Point defects in crystals that contain cobalt: maximum atomic spin moment and substitution energy

The table listed the maximum atomic spin moment and substitution energy of 10 point defects in crystals that contain cobalt, calculated with PBE in GPAW.

```
crystal,crystal structure,defect,max. spin moment of an atom (μB),substitution energy (eV)
Fe3Co2Ni,P4/mmm,"Cu-doped, cell of 24 atoms",2.8,0.4
Al6Co5Ru,P4/mmm,"Mn-doped, cell of 24 atoms",2.1,1.0
MnGaCo2,Heusler,"Zn-doped, cell of 32 atoms",2.6,0.9
Co3W,P6_3/mmc,"Mo-doped, cell of 24 atoms",0.4,0.1
AlCo,P4/mmm,"Ge-doped, −0.5% biaxial strain in the (001) plane, cell of 32 atoms",0.1,1.0
CoCl2,I-42d,"Bi-doped, cell of 30 atoms",2.3,0.4
Co,fcc,"Pt-doped, cell of 27 atoms",1.8,-0.1
FeCo,CsCl type,"Zn-doped, cell of 32 atoms",2.8,0.5
Al2CoMo,P4/mmm,"Rh-doped, cell of 32 atoms",0.5,-1.3
Fe9Co7,Pm-3m,"Zn-doped, cell of 32 atoms",2.8,0.5
```

The substitution energy and the maximum atomic spin moment showed no evident connection among these crystals. All defects were neutral. Their energies referred to atoms exchanged with the pure elements.